# Table of computed Debye temperature and minimum optical phonon frequency for crystals that contain gallium

Listed below are 9 crystals that contain gallium together with their Debye temperature and minimum optical phonon frequency. These quantities were computed with PBEsol, and the calculations were run in VASP 6.6.1.

```
crystal             elastic Debye temperature (K)  min. optical phonon at Γ (cm⁻¹)
Ga12Mo (Im-3)                              324.85                             72.9
GaAl3As4 (Pm)                              360.42                             61.2
Al2Ga2Sb3P (Pm)                            288.98                             38.1
AlGa3Se6 (R3)                              252.65                             59.2
Ga4In3Sb7 (R3m)                            218.84                             21.2
ScGaIn2N4 (R-3m)                           561.05                             88.9
GaInS3 (R32)                               300.03                             64.8
Ga2In2Bi3As (Pmm2)                         168.22                             20.6
LiGa (Fd-3m)                               365.63                            172.9
```

Of all the entries, ScGaIn2N4 shows the highest Debye temperature (561.05 K), while Ga2In2Bi3As shows the lowest Debye temperature (168.22 K). A higher Debye temperature is, for the most part, accompanied by a higher minimum optical phonon frequency. A counterexample is provided by GaAl3As4 and Ga12Mo. With a Debye temperature of 360.42 K, GaAl3As4 exceeds the 324.85 K of Ga12Mo in this respect, yet its minimum optical phonon frequency is lower: 61.2 cm⁻¹, as opposed to 72.9 cm⁻¹ for Ga12Mo. GaAl3As4 and LiGa have nearly the same Debye temperature, 360.42 K and 365.63 K, yet their minimum optical phonon frequencies differ clearly, at 61.2 cm⁻¹ and 172.9 cm⁻¹.